**Crystals of space group C2 that contain carbon: minimum direct gaps**

The calculations cover 13 crystals of space group C2 that contain carbon. They were run with PBEsol in VASP. The table collects the resulting minimum direct gaps. The column for mean atomic mass comes from the chemical formula alone.

| crystal | mean atomic mass (u) | minimum direct gap (eV) |
|---|---|---|
| Si3CO8 | 18.69 | 5.8 |
| Na4SiCS6 | 27.03 | 1.7 |
| Si5Ge2C3 | 32.17 | 0.5 |
| Ti2CO6 | 22.64 | 3.3 |
| Si5SnC6 | 27.60 | 1.4 |
| Si3GeC2 | 30.15 | 0.4 |
| Si2CO6 | 18.24 | 6.3 |
| Sn3CO8 | 41.34 | 1.8 |
| Ge3CO8 | 29.82 | 3.4 |
| K4TiCO6 | 26.02 | 3.7 |
| Si3GeSnC3 | 38.95 | 0.4 |
| SnC2O6 | 26.53 | 3.2 |
| Li4SiCS6 | 21.68 | 1.5 |

- In Si3CO8 5.8 eV, Ge3CO8 3.4 eV, Sn3CO8 1.8 eV, one element moves down its group. At each step the minimum direct gap decreases.
- Look at the mean atomic mass and the minimum direct gap side by side. Where the mean atomic mass is higher, the minimum direct gap is mostly smaller.
- Compare Ge3CO8 with Li4SiCS6. The mean atomic mass of Ge3CO8 is higher, 29.82 u against 21.68 u. But the minimum direct gap of Ge3CO8 is larger, 3.4 eV against 1.5 eV.
- The 7 crystals that contain oxygen have a mean minimum direct gap of 3.9 eV. The others have a mean of 1.0 eV.
- The mean atomic mass of Si3GeC2 is 30.15 u, and that of Ge3CO8 is 29.82 u. These are close. The minimum direct gap is not: 0.4 eV for Si3GeC2, 3.4 eV for Ge3CO8.